The following table reports the effective hole mass and density of 6 crystals of space group I4/mmm. All values were computed at the optB88-vdW level with SIESTA 5.4.2.

```
crystal  hole mass (mₑ)  density (g/cm³)
ZnPb2F6             1.2            7.734
BaO2                3.1            5.547
SrO2                2.6            4.635
Mg2ZnO3             0.9            4.588
K2MgI4              1.2            3.576
Li6SeS2             0.8            2.047
```

The density is highest for ZnPb2F6 (7.734 g/cm³) and lowest for Li6SeS2 (2.047 g/cm³). For most of the crystals, a higher density goes together with a larger effective hole mass. One departure from the trend involves ZnPb2F6 and SrO2: ZnPb2F6 has the higher density of the two (7.734 g/cm³ versus 4.635 g/cm³) but the smaller effective hole mass (1.2 mₑ versus 2.6 mₑ).